Density of states near the Fermi level and substitution energy across a set of tin-doped crystals that contain nitrogen

Each row of the table is one of 8 tin-doped crystals that contain nitrogen. The columns hold density of states near the Fermi level and substitution energy. These were obtained from calculations with PBEsol in VASP.

```
crystal	crystal structure	defect	DOS within 0.4 eV of the Fermi level (states/eV per atom)	substitution energy (eV)
Re3N	Amm2	Sn-doped, +3% biaxial strain in the (11-20) plane, cell of 32 atoms	0.5	2.363
Zr3HfN4	R-3m	Sn-doped, cell of 32 atoms	0.3	6.516
ScN	rock salt	Sn-doped, cell of 32 atoms	0.1	4.823
Ga2AsN	R3m	Sn-doped, cell of 28 atoms	0.1	0.333
AlGaAsN	R3m	Sn-doped, cell of 28 atoms	0.1	0.657
Ti2NbN3	I4/mmm	Sn-doped, cell of 30 atoms	0.4	5.218
Ti4Al2CN	P-3m1	Sn-doped, cell of 32 atoms	0.4	-0.285
In2AsN	R3m	Sn-doped, cell of 28 atoms	0.2	0.490
```

No clear tendency links the density of states near the Fermi level to the substitution energy in these data. The highest substitution energy in the table is that of Sn-doped Zr3HfN4, 6.516 eV. The lowest is that of Sn-doped Ti4Al2CN, -0.285 eV. The mean substitution energy is 0.493 eV for the 3 crystals that contain arsenic and 3.727 eV for all others.

The workflow treats the defects as neutral. The reference for exchanged atoms is the pure elements.